Density, elastic constant C12 and transverse speed of sound for a set of crystals of space group I4mm that contain nickel

The table lists the density, elastic constant C12 and transverse speed of sound of 10 crystals of space group I4mm that contain nickel, calculated with SevenNet-l3i5 in SevenNet.

| crystal | density (g/cm³) | C12 (GPa) | transverse speed of sound (km/s) |
|---|---|---|---|
| Al4CoNiPd2 | 6.9 | 92 | 2.15 |
| CoNiMoSi6 | 5.0 | 152 | 2.87 |
| CoNiRuSi6 | 5.2 | 141 | 2.46 |
| CoNiIrSi6 | 6.4 | 121 | 2.29 |
| Fe4Ni3 | 8.3 | 35 | 2.97 |
| Al3NiRu | 6.0 | 133 | 2.63 |
| CoNiRu | 10.3 | 112 | 2.98 |
| CoNiCu | 9.0 | 95 | 2.96 |
| Al4CoNiRh2 | 7.0 | 110 | 2.74 |
| Al4CoNiAg2 | 6.6 | 87 | 1.78 |

The highest elastic constant C12 is found for CoNiMoSi6, the lowest elastic constant C12 for Fe4Ni3. A higher density is mostly accompanied by a lower elastic constant C12. For CoNiRu and Al4CoNiAg2 the trend does not hold: CoNiRu has the higher density (10.3 g/cm³, 6.6 g/cm³ for Al4CoNiAg2), and its elastic constant C12 of 112 GPa is higher than the 87 GPa of Al4CoNiAg2. Mean elastic constant C12: 138 GPa for the 3 crystals that contain silicon, 95 GPa for the rest.